## Calculated maximum gap near the Fermi level and maximum atomic spin moment of phosphorus-doped crystals

The following table gives the maximum gap near the Fermi level and maximum atomic spin moment for 6 phosphorus-doped crystals. Every entry is the result of a PBEsol calculation performed with SIESTA 5.4.2. Before these calculations, I relaxed the structures with a different method, PBE.

```
crystal  crystal structure                                                              defect  max. gap near the Fermi level (eV)  max. spin moment of an atom (μB)
SnSiO4              C222_1                                           P-doped, cell of 24 atoms                                1.15                             0.774
Al2O3                 R-3c                                           P-doped, cell of 40 atoms                                2.42                             0.594
MgZnO2                 R3m   P-doped, +3% biaxial strain in the (0001) plane, cell of 28 atoms                                0.68                             0.620
MnCd2S3               P3m1                                           P-doped, cell of 24 atoms                                0.57                             4.552
CaS                   R-3m  P-doped, +1.2% biaxial strain in the (111) plane, cell of 32 atoms                                1.66                             0.550
La5YO9                  R3                                           P-doped, cell of 30 atoms                                2.37                             0.491
```

No crystal in the table exceeds P-doped MnCd2S3 in maximum atomic spin moment (4.552 μB), and none falls below P-doped La5YO9 (0.491 μB). On the whole, crystals with a larger maximum atomic spin moment have a smaller maximum gap near the Fermi level, although there are exceptions. A counterexample: P-doped SnSiO4 (maximum atomic spin moment 0.774 μB, maximum gap near the Fermi level 1.15 eV) and P-doped MgZnO2 (maximum atomic spin moment 0.620 μB, maximum gap near the Fermi level 0.68 eV). The maximum atomic spin moment of P-doped SnSiO4 is larger, yet its maximum gap near the Fermi level is larger.